## Mean nearest-neighbour distance and surface energy of films with (010) faces

In this example, 9 films with (010) faces are compared. Their mean nearest-neighbour distance and surface energy were calculated with PET-OMAD-S, using UPET 0.3.1.

```
crystal           crystal structure    film  mean nearest-neighbour distance (Å)  surface energy (J/m²)
HfTiSi2(010)                 Pmc2_1  10.3 Å                                2.499                    2.4
TiAl6Mo(010)                   C2/m   5.7 Å                                2.631                    1.9
Ti2CN(010)                     Pmmn   6.4 Å                                2.077                    1.8
Nb2As3P(010)                     Cm   8.3 Å                                2.540                    1.7
Si5SnC2(010)                     Cm   5.4 Å                                2.005                    1.3
Ag2Pd3Sn(010)                  C2/m   6.2 Å                                2.708                    1.3
PdBi2(010)                     C2/m   4.3 Å                                2.673                    0.7
Ge3Sn2Te4Se(010)                 Cm   6.3 Å                                2.720                    0.5
Hg6Te5Se(010)                    Cm  20.5 Å                                2.734                    0.1
```

When the crystals are compared in pairs, the one with the larger mean nearest-neighbour distance usually has the lower surface energy. The trend does not hold everywhere. Compared with Si5SnC2(010), TiAl6Mo(010) has a larger mean nearest-neighbour distance (2.631 Å against 2.005 Å), but its surface energy is higher (1.9 J/m² against 1.3 J/m²).